The table lists 8 crystals of space group P3m1 with their elastic constant C44 and elastic constant C33. All values were calculated with PET-OMat-S in UPET 0.3.1.

<table>
<tr><th>crystal</th><th>C44 (GPa)</th><th>C33 (GPa)</th></tr>
<tr><td>ZrMoCN</td><td>110</td><td>485.2</td></tr>
<tr><td>MnCuSe2</td><td>3</td><td>95.8</td></tr>
<tr><td>Si4Ge5Pb2C</td><td>7</td><td>77.8</td></tr>
<tr><td>SiGeSn2Pb2</td><td>17</td><td>69.1</td></tr>
<tr><td>TaVN</td><td>71</td><td>393.9</td></tr>
<tr><td>VGeSnC</td><td>18</td><td>133.4</td></tr>
<tr><td>Mg4Te2SeS</td><td>12</td><td>62.0</td></tr>
<tr><td>B6Sb5P</td><td>78</td><td>245.4</td></tr>
</table>

- The elastic constant C44 spans a range from 3 GPa for MnCuSe2 to 110 GPa for ZrMoCN.
- On the whole, the elastic constant C33 is higher where the elastic constant C44 is higher. This is a tendency, not a law.
- Compare SiGeSn2Pb2 and MnCuSe2. The elastic constant C44 of SiGeSn2Pb2 is higher, at 17 GPa against 3 GPa. Yet its elastic constant C33 is lower: 69.1 GPa against 95.8 GPa.
- Of the crystals listed, 3 contain germanium. Their mean elastic constant C44 is 14 GPa. The mean for the remainder is 55 GPa.